Each row of the table is one of 17 crystals that contain nitrogen. The columns give shear modulus and electron mean free path at 300 K, calculated with PBEsol and the unnamed program.

```
crystal            shear modulus (GPa)  electron mean free path at 300 K (nm)
HfTiN2 (P-6m2)                   158.1                                      9
Zr2HfNbN4 (I-4m2)                162.2                                      3
ZrHfN2 (P4/nmm)                  166.0                                      6
ZrNb2MoN4 (P-6m2)                168.9                                      3
ZrHfNb2N4 (P-6m2)                171.1                                      6
Nb2W2CN (P4mm)                   175.8                                      7
ZrNb2VN4 (P3m1)                  180.1                                      9
ZrTi3N4 (Pm-3m)                  185.4                                      4
NbMoN2 (Pnnm)                    198.6                                      3
TiNb3N4 (Pmm2)                   199.6                                      7
HfTi2C2N (I4mm)                  199.6                                      7
Nb2MoCN2 (P-6m2)                 200.9                                      7
TiMoN2 (P6_3/mmc)                223.3                                      2
TiMoN2 (P312)                    223.7                                      5
VMo2N3 (R32)                     229.1                                      6
TaMo3N4 (P-3m1)                  231.0                                      6
VWN2 (Imm2)                      250.7                                      7
```

Now we compare the shear modulus with the electron mean free path at 300 K. In this table, no clear relation between them can be seen. For ZrNb2MoN4 and ZrHfNb2N4, the shear modulus is almost the same, at 168.9 GPa and 171.1 GPa. The electron mean free path at 300 K is clearly different. It is 3 nm for ZrNb2MoN4 and 6 nm for ZrHfNb2N4.